The table lists the Poisson's ratio, shear modulus, bulk modulus and longitudinal speed of sound of 10 crystals that contain cobalt, calculated with PET-OMat-S in UPET 0.3.1.

```
crystal       structure  Poisson's ratio  shear modulus (GPa)  bulk modulus (GPa)  longitudinal speed of sound (km/s)
HfCo4Ge6          I-42m           0.2873                67.14                 135                                5.13
Co3RuSi8           C2/m           0.3594                48.70                 157                                6.57
TiCo6Si3Sn3        P3m1           0.2966                74.94                 159                                5.79
CoCu               Pmm2           0.3287                65.71                 170                                5.36
TiAl3CoNiRh2       Amm2           0.3707                48.18                 170                                5.75
CoNiCu2            Pmm2           0.3258                67.40                 171                                5.38
Co2Ni5             Immm           0.2844                96.26                 191                                5.94
CoWGe             P-62m           0.3181                94.13                 227                                5.23
Mn2CrCo            Pmm2           0.3096                99.39                 228                                6.50
CoNiB2           Pmn2_1           0.3079               121.82                 276                                7.74
```

The Poisson's ratio and the shear modulus tend to move in opposite directions. Where the Poisson's ratio is higher, the shear modulus is mostly lower. One exception is CoWGe against HfCo4Ge6: CoWGe has the higher Poisson's ratio (0.3181 against 0.2873), yet its shear modulus is higher (94.13 GPa against 67.14 GPa). Likewise, Mn2CrCo and TiCo6Si3Sn3 do not follow the tendency: although the Poisson's ratio of Mn2CrCo (0.3096) is higher than that of TiCo6Si3Sn3 (0.2966), the shear modulus of Mn2CrCo (99.39 GPa) is higher than that of TiCo6Si3Sn3 (74.94 GPa).